## Results for point defects in crystals that contain nitrogen: distance to the site's neighbours and change in volume per atom

For 13 point defects in crystals that contain nitrogen, the distance to the site's neighbours and change in volume per atom were calculated with PET-OMAD-S using UPET, and the results are collected in the table below.

```
crystal    crystal structure                                        defect  mean distance to neighbours (Å)  change in volume (%)
Al5GaP3N3                 Cm                    Sc-doped, cell of 36 atoms                             2.13                 1.364
W4MoN5                  Amm2                                         20% S                             2.53                 9.720
LuSc2N3                P-3m1                                       8.33% C                             2.26                 0.929
Zr2HfTiN4               P2/m                                       12.5% S                             2.42                 6.446
Zr5C2N3                 R-3m                    Cl-doped, cell of 40 atoms                             2.49                 1.826
ScN                     R-3m  25% O, +2% biaxial strain in the (111) plane                             2.26                -0.919
AlGa2N3                   R3                                       8.33% S                             2.27                 5.061
Nb4N3                 I4/mmm                     C-doped, cell of 35 atoms                             2.15                 0.402
V3CN2                  P-3m1                     B-doped, cell of 24 atoms                             2.10                 0.628
Sc2GaInN4               P3m1                    Sn-doped, cell of 32 atoms                             2.12                 1.501
LaNiBN                P4/nmm                                       12.5% F                             2.47                 1.771
TaNbN2                  Pmm2                                         25% O                             2.24                 0.666
Zr2CN                     Pm                                        25% Cl                             2.53                 4.837
```

A near-identical distance to the site's neighbours, 2.26 Å for ScN with 25% O and 2.27 Å for AlGa2N3 with 8.33% S, does not bring a similar change in volume per atom. The values are -0.919 % and 5.061 %. Crystals with a larger distance to the site's neighbours generally have a larger change in volume per atom as well, although the trend is not without exceptions. The tendency does not hold for ScN with 25% O and Sn-doped Sc2GaInN4. The distance to the site's neighbours is 2.26 Å for ScN with 25% O and 2.12 Å for Sn-doped Sc2GaInN4, while the change in volume per atom is -0.919 % and 1.501 % respectively, so the change in volume per atom of ScN with 25% O is smaller. The 3 crystals that contain zirconium have a mean distance to the site's neighbours of 2.48 Å, compared with 2.25 Å for the rest.